# Films with (11-20) faces and their minimum direct gap, electron affinity, surface energy and ionisation energy

The table below lists the minimum direct gap, electron affinity, surface energy and ionisation energy of 12 films with (11-20) faces, all calculated at the r2SCAN level with VASP 6.6.1.

\begin{tabular}{lrrrrrr}
\hline
crystal & crystal structure & film & minimum direct gap (eV) & electron affinity (eV) & surface energy (J/m²) & ionisation energy (eV) \\
\hline
HgCdTe2(11-20) & R3m & 9.4 Å & 1.3 & 4.072 & 0.2 & 5.3 \\
KNO3(11-20) & R3m & 5.5 Å & 3.9 & 2.536 & 0.2 & 6.4 \\
CdHgS2(11-20) & R3m & 4.1 Å & 1.9 & 4.034 & 0.3 & 6.0 \\
InSb(11-20) & wurtzite & 4.7 Å & 1.6 & 3.615 & 0.4 & 5.2 \\
MgTe(11-20) & wurtzite & 11.4 Å & 3.3 & 2.832 & 0.4 & 6.1 \\
RbSrCO3F(11-20) & P-6m2 & 5.3 Å & 4.2 & 1.164 & 0.5 & 5.4 \\
Li5NCl2(11-20) & R-3m & 7.2 Å & 2.1 & 1.522 & 0.5 & 3.6 \\
ZnCdO2(11-20) & P3m1 & 10.1 Å & 1.0 & 4.819 & 0.8 & 5.8 \\
LuZnCuAs2(11-20) & P3m1 & 8.1 Å & 1.0 & 3.431 & 0.9 & 4.2 \\
SrZn2N2(11-20) & P-3m1 & 7.1 Å & 0.6 & 2.809 & 1.2 & 3.4 \\
HfSiC2(11-20) & R3m & 9.9 Å & 1.2 & 2.775 & 1.5 & 3.8 \\
NaCoO2(11-20) & R-3m & 5.8 Å & 0.6 & 3.160 & 2.0 & 3.7 \\
\hline
\end{tabular}

- The surface energy and the minimum direct gap broadly move in opposite directions: where the one is higher, the other is usually smaller.
- Compare RbSrCO3F(11-20) with HgCdTe2(11-20): the surface energy is higher for RbSrCO3F(11-20) (0.5 J/m², against 0.2 J/m²), whereas the minimum direct gap is larger (4.2 eV, against 1.3 eV).
- For the other crystals the mean minimum direct gap is 2.2 eV, while for the 3 that contain zinc it is 0.9 eV.